The following values of density and density of states near the Fermi level for 16 crystals that contain copper are calculated, not measured. The calculations used r2SCAN as implemented in VASP. The mean atomic mass column is derived from the formula, not from the calculations.

\begin{tabular}{lrrr}
\hline
crystal & density (g/cm³) & mean atomic mass (u) & DOS within 0.2 eV of the Fermi level (states/eV per atom) \\
\hline
TaCu (WC type) & 13.3 & 122.2 & 0.6 \\
Hf2Cu (I4/mmm) & 12.6 & 140.2 & 0.5 \\
Cu2AuSn (Heusler) & 11.7 & 110.7 & 0.2 \\
InCuAu2Sn (P3m1) & 11.5 & 138.2 & 0.3 \\
Cu2AgPd3Sn2 (Pm) & 10.4 & 99.0 & 0.3 \\
CoCu8 (I4/mmm) & 9.1 & 63.0 & 0.3 \\
Nb2AlCu (Pmmm) & 7.3 & 69.1 & 0.6 \\
CdCu2SnO4 (I4mm) & 6.9 & 52.8 & 0.4 \\
Al3Ni2Cu3 (C2/m) & 6.6 & 48.6 & 0.3 \\
CdCu2GeO4 (I4mm) & 6.4 & 47.0 & 0.4 \\
CuSnO2 (I4mm) & 5.8 & 53.6 & 0.5 \\
Zn2GaCuSe4 (R3m) & 5.3 & 72.5 & 0.2 \\
ZnCu3S4 (P3m1) & 4.5 & 48.0 & 0.6 \\
Ca2CuO3 (Immm) & 4.2 & 31.9 & 0.1 \\
MgCu4S5 (I-4) & 4.0 & 43.9 & 0.7 \\
KCuP (P6\_3/mmc) & 3.3 & 44.5 & 0.6 \\
\hline
\end{tabular}

There is a broad tendency for the mean atomic mass and the density to rise together, with some exceptions. The tendency does not hold for Zn2GaCuSe4 and CdCu2SnO4. Although Zn2GaCuSe4 has a higher mean atomic mass (72.5 u, against 52.8 u for CdCu2SnO4), its density of 5.3 g/cm³ is lower than the 6.9 g/cm³ of CdCu2SnO4. Density is mean atomic mass over volume per atom. For Zn2GaCuSe4 the volume per atom is 22.70 Å³ and for CdCu2SnO4 it is 12.74 Å³, and this difference outweighs the heavier atoms of Zn2GaCuSe4, which is why Zn2GaCuSe4 is the less dense of the pair. The highest density here belongs to TaCu (13.3 g/cm³), and the lowest to KCuP (3.3 g/cm³).